I calculated the density and mean nearest-neighbour distance of 10 crystals of space group P-3m1 that contain sulfur with r2SCAN+rVV10, using the unnamed plane-wave code, and put the results in the table below. The mean atomic mass in the table is taken from the formula and is not a calculation result.

```
crystal    mean atomic mass (u)  density (g/cm³)  mean nearest-neighbour distance (Å)
Hg2PbSe2S                   133            9.224                                 2.85
HgSnPb4S6                   112            7.465                                 2.90
NbSnSe2S2                    72            5.328                                 2.59
In2SeS                       85            5.061                                 2.58
Nb2SnS6                      55            4.434                                 2.51
NbSn2S6                      58            4.413                                 2.54
BaSrNi2S6                    53            4.312                                 2.46
Ga2Fe2S5                     46            4.023                                 2.32
Zr3SnS8                      54            3.900                                 2.57
TiSnS4                       49            3.834                                 2.50
```

As a rough trend, the entries with a larger mean nearest-neighbour distance also have a higher mean atomic mass. One case that doesn't fit is HgSnPb4S6 compared with Hg2PbSe2S. The mean nearest-neighbour distance of HgSnPb4S6 is 2.90 Å and that of Hg2PbSe2S is 2.85 Å, but the mean atomic mass of HgSnPb4S6 (112 u) is lower than the 133 u of Hg2PbSe2S. I get the largest mean nearest-neighbour distance for HgSnPb4S6, 2.90 Å, and the smallest mean nearest-neighbour distance for Ga2Fe2S5, 2.32 Å.